# Calculated work function and density of states near the Fermi level for films with (110) faces

This page collects calculated work function and density of states near the Fermi level for 14 films with (110) faces. The calculations used AM05 in SIESTA. Before these calculations, all structures had been relaxed with PBEsol.

```
crystal        crystal structure    film  work function (eV)  DOS within 0.2 eV of the Fermi level (states/eV per atom)
FeCo2Ni3(110)               P4mm   5.2 Å               4.551                                                       1.45
Co5Pd(110)                P4/mmm   7.2 Å               4.497                                                       1.23
Nb2W3(110)                  C2/m   4.3 Å               3.874                                                       1.03
FeNi(110)                 P4/mmm   3.5 Å               4.253                                                       1.00
HfAlPd(110)         half-Heusler   8.7 Å               3.541                                                       0.99
FePt(110)                 P4/mmm   3.8 Å               4.857                                                       0.98
V5S4(110)                   I4/m  12.5 Å               3.462                                                       0.88
RuO2(110)                   Pa-3   3.4 Å               5.033                                                       0.82
TiVSi4(110)                 F222   8.1 Å               3.920                                                       0.64
WMoSi4(110)                 C2/m   5.9 Å               4.827                                                       0.61
Al2Cu(110)                  Pmmm   4.3 Å               4.208                                                       0.49
HfTi2N3(110)              I4/mmm   8.7 Å               2.289                                                       0.46
Li2GaAu(110)               F-43m   6.5 Å               3.429                                                       0.37
LaB6(110)                  Pm-3m   8.8 Å               4.833                                                       0.30
```

Of all entries, RuO2(110) has the largest work function, 5.033 eV. HfTi2N3(110) has the smallest one, 2.289 eV. The table shows no clear link between density of states near the Fermi level and work function.